Hydrogen interstitials: calculated maximum shift of a host atom and maximum gap near the Fermi level

Listed below are the calculated maximum shift of a host atom and maximum gap near the Fermi level of 12 hydrogen interstitials. The calculations were done with LDA in VASP.

| crystal | crystal structure | defect | max. shift of a host atom (Å) | max. gap near the Fermi level (eV) |
|---|---|---|---|---|
| AlSb | wurtzite | H interstitial, +2.25% biaxial strain in the (0001) plane, cell of 37 atoms | 0.999 | 0.513 |
| NaTaO3 | P4/mbm | H interstitial, cell of 31 atoms | 0.520 | 1.131 |
| MgZnCd4Se6 | Pm | H interstitial, cell of 25 atoms | 0.484 | 0.783 |
| HfO2 | P4_2/mnm | H interstitial, cell of 25 atoms | 0.386 | 4.057 |
| VCd2AsO7 | Cm | H interstitial, cell of 34 atoms | 0.299 | 2.594 |
| MgZnO2 | P-4m2 | H interstitial, cell of 33 atoms | 0.282 | 1.919 |
| Sc2AlN3 | C2/m | H interstitial, cell of 37 atoms | 0.263 | 0.212 |
| HfGeO4 | Cmmm | H interstitial, cell of 25 atoms | 0.249 | 1.952 |
| PbTiO3 | P4mm | H interstitial, cell of 31 atoms | 0.232 | 1.768 |
| SrAu2Se4 | I4_1/a | H interstitial, cell of 29 atoms | 0.181 | 0.322 |
| TiC | zinc blende | H interstitial, cell of 33 atoms | 0.130 | 0.260 |
| SiGe5N8 | I-4 | H interstitial, cell of 29 atoms | 0.116 | 2.392 |

Of all entries, the H interstitial in AlSb shows the largest maximum shift of a host atom, at 0.999 Å, while the H interstitial in SiGe5N8 shows the smallest maximum shift of a host atom, at 0.116 Å. For these crystals, the maximum shift of a host atom and the maximum gap near the Fermi level appear to vary independently of each other.